A look at effective electron mass and band gap across crystals of two elements

Below you'll find the effective electron mass and band gap of 6 crystals of two elements. Everything was calculated in GPAW at the RPBE+D3 level.

| crystal | structure | electron mass (mₑ) | band gap (eV) |
|---|---|---|---|
| CdTe | zinc blende | 0.070 | 0.81 |
| CdS | zinc blende | 0.139 | 1.26 |
| InP | zinc blende | 0.052 | 0.64 |
| BP | zinc blende | 0.314 | 1.27 |
| B6Sb | R-3m | 0.221 | 2.09 |
| CdTe | wurtzite | 0.074 | 0.85 |

There's a general trend here: the larger the effective electron mass, the larger the band gap, more or less. It doesn't hold for BP compared with B6Sb. Its effective electron mass is larger (0.314 mₑ against 0.221 mₑ), yet its band gap, at 1.27 eV, is smaller than that of B6Sb, at 2.09 eV.